## Computed change in volume per atom and distance to the site's neighbours for point defects in crystals that contain silicon

The following table contains calculated values of the change in volume per atom and distance to the site's neighbours for 10 point defects in crystals that contain silicon. The calculations were performed in UPET 0.3.1 with PET-MAD-S 1.6.

| crystal | crystal structure | defect | change in volume (%) | mean distance to neighbours (Å) |
|---|---|---|---|---|
| NiSi2 | fluorite | Sb-doped, cell of 24 atoms | 4.62 | 2.450 |
| BaSi2 | P4_332 | Sr-doped, cell of 24 atoms | -1.00 | 3.347 |
| NbSi2 | P6_222 | 16.7% Ta | -0.26 | 2.695 |
| Zn2Si2As3P | C2 | Sn-doped, cell of 48 atoms | 1.42 | 2.552 |
| LaZr3Si4 | Pm | 16.7% Nb, −0.75% biaxial strain in the (001) plane | -1.21 | 2.764 |
| Si3GeC2 | Imm2 | 25% P | 10.78 | 2.262 |
| HfTiSi4 | F222 | W-doped, cell of 36 atoms | -0.67 | 2.726 |
| Ni3Pd3Si2Ge | P-6 | As-doped, cell of 27 atoms | 1.17 | 2.524 |
| Si2GeC | P6_3mc | B-doped, cell of 32 atoms | 0.95 | 2.053 |
| MoSiC2 | P6_3mc | 12.5% Nb | 0.72 | 2.092 |

- As a rule, though not without exceptions, the crystals with the larger distance to the site's neighbours are those with the smaller change in volume per atom.
- One exception is Sb-doped NiSi2, compared with B-doped Si2GeC. Although the distance to the site's neighbours of Sb-doped NiSi2 is larger (2.450 Å against 2.053 Å), its change in volume per atom (4.62 %) is larger than that of B-doped Si2GeC (0.95 %).
- The results for Sn-doped Zn2Si2As3P and MoSiC2 with 12.5% Nb do not follow the tendency either. Sn-doped Zn2Si2As3P shows the larger distance to the site's neighbours of the two (2.552 Å compared with 2.092 Å), whereas its change in volume per atom, at 1.42 %, is larger than the value of 0.72 % obtained for MoSiC2 with 12.5% Nb.
- The 3 crystals that contain carbon have a mean distance to the site's neighbours of 2.136 Å, compared with 2.723 Å for the remaining crystals.
- Of the crystals in the table, Sr-doped BaSi2 has the largest distance to the site's neighbours, at 3.347 Å, and B-doped Si2GeC has the smallest, at 2.053 Å.